# Volume per atom and maximum zone-centre phonon frequency without LO shift of crystals of space group Immm

These are calculated values, not measured ones: volume per atom and maximum zone-centre phonon frequency without LO shift for 10 crystals of space group Immm, computed with PBEsol using the unnamed code. The calculations do not produce the mean atomic mass. It is taken from the formula.

| crystal | mean atomic mass (u) | volume per atom (Å³) | max. phonon at Γ, no LO shift (cm⁻¹) |
|---|---|---|---|
| SnPb2Se3 | 128.34 | 27.7 | 134 |
| SnPb2S3 | 104.88 | 25.0 | 209 |
| InCuAu2Sn2 | 134.95 | 19.8 | 167 |
| CoNi4Si10 | 38.30 | 12.8 | 418 |
| Hf3SnO8 | 65.18 | 12.4 | 775 |
| Hf3TiO8 | 59.28 | 11.9 | 795 |
| Hf3CN2 | 95.92 | 11.7 | 617 |
| Hf2GeSnO8 | 56.36 | 11.7 | 778 |
| Ga3RuC4 | 44.79 | 11.3 | 1320 |
| Hf2TiO6 | 55.65 | 10.2 | 666 |

The maximum zone-centre phonon frequency without LO shift and the volume per atom tend to move in opposite directions in this table. Hf3TiO8 and Hf2TiO6 go against this: the maximum zone-centre phonon frequency without LO shift of Hf3TiO8 is higher (795 cm⁻¹ against 666 cm⁻¹), yet its volume per atom is larger (11.9 Å³ against 10.2 Å³). For the 5 crystals that contain tin, the mean maximum zone-centre phonon frequency without LO shift comes to 413 cm⁻¹, compared with 763 cm⁻¹ for all other entries. Ga3RuC4 has the highest maximum zone-centre phonon frequency without LO shift in the table at 1320 cm⁻¹, and SnPb2Se3 the lowest maximum zone-centre phonon frequency without LO shift at 134 cm⁻¹.